Calculated density, mean nearest-neighbour distance and density of states near the Fermi level for crystals of space group C2/m

The density, mean nearest-neighbour distance and density of states near the Fermi level of 11 crystals of space group C2/m were computed in GPAW at the PBEsol level and are listed here. The mean atomic mass comes from the chemical formula, not from the calculations.

| crystal | density (g/cm³) | mean nearest-neighbour distance (Å) | mean atomic mass (u) | DOS within 0.2 eV of the Fermi level (states/eV per atom) |
|---|---|---|---|---|
| Co3Cu2 | 9.29 | 2.4408 | 60.8 | 1.03 |
| Tl2SnPbTe4 | 8.17 | 3.1059 | 155.6 | 0.60 |
| BiSb6 | 7.63 | 3.0596 | 134.2 | 0.51 |
| Al3Ni | 4.15 | 2.5672 | 34.9 | 0.47 |
| Li2ScAg2 | 5.46 | 2.7024 | 54.9 | 0.45 |
| AlGa | 4.74 | 2.8328 | 48.4 | 0.39 |
| In6CuAg | 7.75 | 2.7212 | 107.5 | 0.37 |
| TiTaAl2C4 | 6.78 | 2.1460 | 41.4 | 0.33 |
| Ta4WC5 | 14.86 | 2.1958 | 96.8 | 0.32 |
| NbReGe4 | 10.42 | 2.6949 | 94.9 | 0.32 |
| MnAl2B6 | 3.96 | 1.8986 | 19.3 | 0.29 |

Where the mean nearest-neighbour distance is larger, the mean atomic mass is usually higher too. Compare AlGa with Ta4WC5: the mean nearest-neighbour distance is 2.8328 Å against 2.1958 Å, while the mean atomic mass is 48.4 u against 96.8 u, so AlGa has the lower mean atomic mass despite the larger mean nearest-neighbour distance. The largest mean nearest-neighbour distance in the table belongs to Tl2SnPbTe4, at 3.1059 Å, and the smallest to MnAl2B6, at 1.8986 Å.